## Crystals that contain cobalt, volume per atom, formation energy and net spin moment per atom

The table lists volume per atom, formation energy and net spin moment per atom for 10 crystals that contain cobalt, all calculated with PBE in VASP.

| crystal | structure | volume per atom (Å³) | formation energy (eV/atom) | net moment per atom (μB) |
|---|---|---|---|---|
| Co2Cu2Si | Ccc2 | 12.1 | 0.045 | 0.43 |
| CoNiPBr | P3m1 | 17.9 | 0.008 | 0.49 |
| MnCoNi6 | Pmm2 | 11.2 | −0.038 | 1.09 |
| NbCo | CsCl type | 14.6 | −0.059 | 0.88 |
| TiNb2V3Co6 | P6_3mc | 13.1 | −0.077 | 0.40 |
| Zr3Tl3Co2Rh | P-62c | 19.0 | −0.143 | 0.00 |
| Mn2Co6As2P | Pmmn | 12.0 | −0.202 | 0.95 |
| K2LiCoP2 | Ibam | 21.8 | −0.402 | 0.00 |
| Ti6Al16Co7 | Fm-3m | 14.1 | −0.511 | 0.00 |
| Ca2CoPd2Sb4 | I4/mmm | 23.0 | −0.613 | 0.08 |

In crystals whose volume per atom is larger, the net spin moment per atom is mostly smaller. Compare CoNiPBr with TiNb2V3Co6: CoNiPBr has the larger volume per atom (17.9 Å³ against 13.1 Å³) but the larger net spin moment per atom (0.49 μB against 0.40 μB). NbCo and Co2Cu2Si likewise break the pattern. Although the volume per atom of NbCo is larger (14.6 Å³ against 12.1 Å³), its net spin moment per atom is larger (0.88 μB against 0.43 μB). Range of volume per atom: from 11.2 Å³ for MnCoNi6 up to 23.0 Å³ for Ca2CoPd2Sb4. For Co2Cu2Si and Mn2Co6As2P the volume per atom is almost equal (12.1 Å³, 12.0 Å³), while the net spin moment per atom is 0.43 μB for the first and 0.95 μB for the second. Densities from PBE are usually slightly too low, since its volumes come out slightly too large.